## Table: work function, surface energy, mean nearest-neighbour distance and density of states near the Fermi level of films with (10-10) faces that contain carbon

The table lists the work function, surface energy, mean nearest-neighbour distance and density of states near the Fermi level of 7 films with (10-10) faces that contain carbon, calculated with PBEsol in the unnamed plane-wave code.

\begin{tabular}{lrrrrrr}
\hline
crystal & crystal structure & film & work function (eV) & surface energy (J/m²) & mean nearest-neighbour distance (Å) & DOS within 0.2 eV of the Fermi level (states/eV per atom) \\
\hline
Ni3C(10-10) & R-3c & 3.9 Å & 4.956 & 2.63 & 1.8002 & 1.11 \\
Zr2InC(10-10) & P6\_3/mmc & 5.8 Å & 4.123 & 2.23 & 2.4292 & 0.85 \\
Mo2C(10-10) & P-31m & 13.5 Å & 4.430 & 3.42 & 2.0661 & 0.73 \\
TaVC2(10-10) & R-3m & 3.5 Å & 4.017 & 3.06 & 2.0265 & 0.59 \\
ZrTa2C3(10-10) & P-3m1 & 5.5 Å & 4.557 & 4.01 & 2.0368 & 0.54 \\
Nb2AlC(10-10) & P6\_3/mmc & 13.4 Å & 4.053 & 3.11 & 2.3071 & 0.53 \\
Zr2NbC2N(10-10) & P-3m1 & 11.2 Å & 3.675 & 3.57 & 2.1672 & 0.37 \\
\hline
\end{tabular}

Ni3C(10-10) shows the highest density of states near the Fermi level in the table (1.11 states/eV per atom). The lowest density of states near the Fermi level belongs to Zr2NbC2N(10-10) (0.37 states/eV per atom). As a rule, the density of states near the Fermi level falls as the surface energy rises, although individual crystals deviate. One exception is Ni3C(10-10) compared with Zr2InC(10-10). Its surface energy of 2.63 J/m² exceeds the 2.23 J/m² of Zr2InC(10-10), while its density of states near the Fermi level of 1.11 states/eV per atom is higher than the 0.85 states/eV per atom of Zr2InC(10-10).